# Table of Young's modulus and volume per atom for a set of crystals of three elements

Calculations with PBEsol in VASP 6.6.1 have now been completed for 11 crystals of three elements, and the table presents the resulting Young's modulus and volume per atom.

| crystal | structure | Young's modulus (GPa) | volume per atom (Å³) |
|---|---|---|---|
| Rb2SnBr6 | Fm-3m | 17 | 33.34 |
| BaSnS2 | R-3m | 67 | 28.14 |
| AlIn3As4 | P-43m | 76 | 26.75 |
| AlInSe3 | R3c | 76 | 22.67 |
| Sr2PbO3 | Immm | 107 | 17.26 |
| Ba2NbO4 | I4/mmm | 142 | 15.69 |
| Y3InC | Pm-3m | 159 | 23.03 |
| NiAgIr2 | P4/mmm | 255 | 13.80 |
| NbPdSi | P-62m | 270 | 14.86 |
| Mg2SiO4 | spinel | 294 | 9.41 |
| Ti4CN2 | I4/mmm | 344 | 10.78 |

In general, the higher the Young's modulus, the smaller the volume per atom, with some exceptions. The comparison of Y3InC with Sr2PbO3 runs against this tendency. Although the Young's modulus of Y3InC is higher, at 159 GPa compared with 107 GPa, its volume per atom of 23.03 Å³ is larger than the 17.26 Å³ of Sr2PbO3. At the upper end of the range, Ti4CN2 reaches a Young's modulus of 344 GPa. At the lower end stands Rb2SnBr6, with 17 GPa.